**Formation energy, Poisson's ratio and lattice parameter a for crystals with the Heusler structure, as calculated**

For 10 crystals with the Heusler structure, the table gives the formation energy, Poisson's ratio and lattice parameter a. These are calculated values, obtained with r2SCAN in GPAW 26.7.0. Unlike the other columns, the mean atomic mass needs no calculation of this kind, since the formula alone fixes it.

```
crystal  mean atomic mass (u)  formation energy (eV/atom)  Poisson's ratio  a (Å)
MnCo2Ge                 61.36                       -0.29           0.2850   5.70
LiAl2Rh                 40.95                       -0.74           0.2883   6.01
LiGa2Rh                 62.32                       -0.59           0.3473   6.02
ZrAlCu2                 61.32                       -0.40           0.3308   6.21
LiPd2Sn                 84.62                       -0.64           0.3971   6.31
MnPd2Sn                 96.62                       -0.52           0.3898   6.40
NaLi2As                 27.95                       -0.71           0.1990   6.41
LiIn2Rh                 84.87                       -0.51           0.3235   6.47
LiSc2Rh                 49.94                       -0.58           0.3584   6.56
LiAg2Sn                 85.35                       -0.19           0.3693   6.63
```

The Poisson's ratio is highest for LiPd2Sn, at 0.3971, and lowest for NaLi2As, at 0.1990. On the whole, the mean atomic mass is higher where the Poisson's ratio is higher, although this is a tendency and not a strict rule.

LiSc2Rh and LiIn2Rh go against the tendency. Although the Poisson's ratio of LiSc2Rh is higher (0.3584 versus 0.3235), its mean atomic mass is lower than that of LiIn2Rh (49.94 u versus 84.87 u). Consider the series LiAl2Rh 0.2883, LiGa2Rh 0.3473, LiIn2Rh 0.3235. One element moves down its group, yet the Poisson's ratio does not change in a single direction. If we take the 3 crystals that contain tin, their Poisson's ratio averages 0.3854. For the rest of the table the average is 0.3046.